This table contains 9 films with (010) faces that contain nitrogen. Their surface energy, band gap and work function were computed in Quantum ESPRESSO 7.5 with PBEsol.

| crystal | crystal structure | film | surface energy (J/m²) | band gap (eV) | work function (eV) |
|---|---|---|---|---|---|
| Ta2WCN2(010) | Amm2 | 8.8 Å | 3.7 | 0.00 | 4.5 |
| Ta2NbN3(010) | Amm2 | 8.8 Å | 3.4 | 0.00 | 4.4 |
| TaNbN2(010) | Pmm2 | 7.3 Å | 3.3 | 0.00 | 4.3 |
| YSc2InN4(010) | C2/m | 4.9 Å | 2.6 | 0.00 | 3.9 |
| ZrHfCN(010) | P2_1/m | 6.5 Å | 3.4 | 0.00 | 3.4 |
| SrVN2(010) | P2_1/c | 11.0 Å | 1.5 | 0.00 | 3.0 |
| ZrTiNbN3(010) | Imm2 | 6.6 Å | 1.5 | 0.00 | 2.7 |
| ZrTi2N3(010) | Immm | 4.4 Å | 1.5 | 0.00 | 2.7 |
| ZrHf4N5(010) | Immm | 6.8 Å | 1.7 | 0.00 | 2.4 |

The 3 crystals that contain tantalum have a mean surface energy of 3.5 J/m². For the others, the mean is 2.0 J/m². A tendency is seen for the surface energy to rise with the work function: a larger work function mostly goes with a higher surface energy. One exception is given by SrVN2(010), whose work function (3.0 eV) is larger than that of ZrHf4N5(010) (2.4 eV) while its surface energy (1.5 J/m²) is lower than that of ZrHf4N5(010) (1.7 J/m²).